Calculated volume per atom, Poisson's ratio, elastic constant C11 and maximum zone-centre phonon frequency without LO shift for crystals of four elements

Listed below are 17 crystals of four elements together with their volume per atom, Poisson's ratio, elastic constant C11 and maximum zone-centre phonon frequency without LO shift. All values were obtained from PBE calculations performed in VASP 6.6.1.

| crystal | volume per atom (Å³) | Poisson's ratio | C11 (GPa) | max. phonon at Γ, no LO shift (cm⁻¹) |
|---|---|---|---|---|
| RbNaTa2O6 (P4/mmm) | 13.03 | 0.2646 | 410.78 | 831 |
| Rb2TaNbO6 (Fm-3m) | 13.48 | 0.2237 | 370.69 | 816 |
| LaGa2BiO6 (P4/mmm) | 11.95 | 0.2736 | 286.46 | 660 |
| TiPbSO2 (P4/mmm) | 15.72 | 0.2666 | 266.78 | 374 |
| LaScB2O6 (R-3) | 12.07 | 0.3361 | 253.99 | 1195 |
| Sr2HfSnO6 (P4/m) | 13.86 | 0.2451 | 244.50 | 743 |
| CaNbAsO6 (P312) | 12.92 | 0.3021 | 238.81 | 709 |
| Ba2MgTeO6 (Fm-3m) | 13.83 | 0.2407 | 177.76 | 683 |
| ZnIn4CdO8 (F-43m) | 13.91 | 0.3315 | 176.34 | 591 |
| LuY2Ni3Sb3 (P3m1) | 21.14 | 0.2432 | 166.92 | 206 |
| CaTiSO2 (P3m1) | 14.27 | 0.3276 | 156.35 | 622 |
| Zn5CdSe2S4 (P3m1) | 22.24 | 0.3090 | 99.84 | 324 |
| Be2HgTe2Se (I-4m2) | 24.91 | 0.2786 | 91.35 | 482 |
| Al3BiSbP (P3m1) | 27.76 | 0.2765 | 89.50 | 402 |
| CaZn6CdS8 (P-42m) | 22.11 | 0.3444 | 82.01 | 339 |
| Mg3HgSeS3 (P3m1) | 24.87 | 0.3486 | 75.80 | 359 |
| CsHgIBr2 (P4/mmm) | 39.47 | 0.3359 | 32.62 | 114 |

The elastic constant C11 ranges from 32.62 GPa for CsHgIBr2 to 410.78 GPa for RbNaTa2O6. In general, a larger volume per atom is accompanied by a lower elastic constant C11, with some exceptions. TiPbSO2 and Ba2MgTeO6 run against the tendency: with a volume per atom of 15.72 Å³ against 13.83 Å³, TiPbSO2 has the larger volume per atom, whereas its elastic constant C11, 266.78 GPa against 177.76 GPa, is higher.